Formation energy, density and lattice parameter a of crystals of space group P3m1 that contain sulfur

Calculations with PBE+D3(BJ) in VASP 6.6.1 give the formation energy, density and lattice parameter a for the 12 crystals of space group P3m1 that contain sulfur in the table below. The mean atomic mass column is read off the formula of each crystal and was not calculated.

```
crystal	formation energy (eV/atom)	mean atomic mass (u)	density (g/cm³)	a (Å)
Nb2TeSe2S	-0.8099	84	6.439	3.45
BiSb5S6	-0.2957	84	5.619	3.99
Zr2WMoS8	-1.1333	60	5.141	3.33
Sn5Te4Se5S	-0.2446	102	6.264	3.91
Mg8Se3S5	-1.3921	37	2.612	4.05
W3SnSe7S	-0.4122	105	8.418	3.30
Ti2ReWS8	-0.9619	60	5.637	3.23
FeSbS4	-0.2458	51	4.472	3.50
TiW3Se7S	-0.6955	99	8.290	3.30
ReW3Se3S5	-0.6448	95	8.580	3.22
ZrWTeS3	-0.9122	83	6.750	3.31
In4Te2SeS	-0.3686	103	5.428	4.15
```

The lattice parameter a is largest for In4Te2SeS, at 4.15 Å, and smallest for ReW3Se3S5, at 3.22 Å. Crystals with a higher density mostly have a smaller lattice parameter a. Sn5Te4Se5S and Zr2WMoS8 go against the tendency. Although the density of Sn5Te4Se5S is higher (6.264 g/cm³ versus 5.141 g/cm³), its lattice parameter a is larger than that of Zr2WMoS8 (3.91 Å versus 3.33 Å). The mean lattice parameter a is 3.28 Å for the 6 crystals that contain tungsten and 3.84 Å for all the others.